**Table of density of states near the Fermi level and volume per atom for crystals of three elements**

For 11 crystals of three elements, we calculated the density of states near the Fermi level and volume per atom with WC in SIESTA, and the results are collected below. The mean atomic mass is not a calculated result. It follows directly from the chemical formula.

| crystal | structure | DOS within 0.2 eV of the Fermi level (states/eV per atom) | volume per atom (Å³) | mean atomic mass (u) |
|---|---|---|---|---|
| CoNi3B4 | Pm | 0.5 | 7.88 | 35 |
| ZrMo3N4 | P2/m | 0.4 | 10.42 | 54 |
| Hf2CN | Pnnm | 0.3 | 11.92 | 96 |
| ZrWN2 | P-6m2 | 0.4 | 12.69 | 76 |
| ZrNi2Si2 | I4/mmm | 0.6 | 13.55 | 53 |
| HfFe2W | P4/mmm | 0.8 | 14.19 | 119 |
| NbSO | Cmmm | 0.5 | 15.28 | 47 |
| Pd4SiGe3 | I4mm | 0.3 | 15.28 | 84 |
| Nb2WMo | Pmm2 | 0.6 | 16.54 | 116 |
| MgGaAu2 | P6_3/mmc | 0.2 | 18.10 | 122 |
| Ge2Pb5C3 | P3m1 | 0.3 | 23.32 | 122 |

The volume per atom and the mean atomic mass go roughly together in this table, in that a larger volume per atom usually comes with a higher mean atomic mass. Comparing NbSO and Hf2CN shows an exception. The volume per atom is larger for NbSO (15.28 Å³) than for Hf2CN (11.92 Å³). The mean atomic mass, however, is lower for NbSO (47 u) than for Hf2CN (96 u). Of all the entries, Ge2Pb5C3 comes out with the largest volume per atom (23.32 Å³) and CoNi3B4 with the smallest volume per atom (7.88 Å³).